Calculations with PET-OMat-S in UPET 0.3.1 give the outward shift of the neighbours and defect formation energy listed below for 14 point defects in crystals that contain arsenic.

```
crystal     crystal structure                                                                     defect  mean outward shift of neighbours (Å)  defect formation energy (eV)
NiAsP                  Pca2_1                                               Ni vacancy, cell of 23 atoms                                   0.0                         3.320
Al2In4AsP5                 Pm                                  P vacancy (site 2 of 5), cell of 23 atoms                                  -0.1                         2.962
AlGa2SbAs2               Imm2                                Ga vacancy (next to 4 As), cell of 29 atoms                                  -0.2                         2.884
LiBeAs                 P4/nmm                                               As vacancy, cell of 47 atoms                                  -0.1                         2.742
SrCu4As2                 R-3m                                               Sr vacancy, cell of 27 atoms                                   0.0                         2.698
AlIn3As3P                P3m1                                         Al-on-P antisite, cell of 32 atoms                                   0.1                         2.577
AlIn3As4                 Pmm2                       As vacancy (next to 1 Al and 3 In), cell of 31 atoms                                  -0.1                         2.438
Al4AsP3                 P-43m                                        As-on-Al antisite, cell of 32 atoms                                   0.1                         2.402
AlGa2As2P               I-4m2  Al-on-P antisite, +2% biaxial strain in the (001) plane, cell of 30 atoms                                   0.1                         2.303
Al3InAs3N                  Cm                                 As vacancy (site 1 of 2), cell of 31 atoms                                   0.0                         2.216
Al3SbAs2                 Imm2                Sb-on-Al antisite (next to 3 As and 1 Sb), cell of 30 atoms                                   0.3                         1.984
GaIn3As3P                Pmm2                          As-on-In antisite (site 1 of 3), cell of 32 atoms                                   0.0                         1.530
Ga2BiAs                  C222      Bi vacancy, −1.5% biaxial strain in the (110) plane, cell of 31 atoms                                  -0.5                         1.065
Na2MnCoAs2              P-4m2                                               Mn vacancy, cell of 23 atoms                                  -0.2                         0.521
```

Of all crystals listed, the Ni vacancy in NiAsP has the highest defect formation energy (3.320 eV), while the Mn vacancy in Na2MnCoAs2 has the lowest (0.521 eV). There is no clear tendency linking the outward shift of the neighbours to the defect formation energy here. The energies listed are those of neutral defects, with the pure elements as the reservoir for exchanged atoms.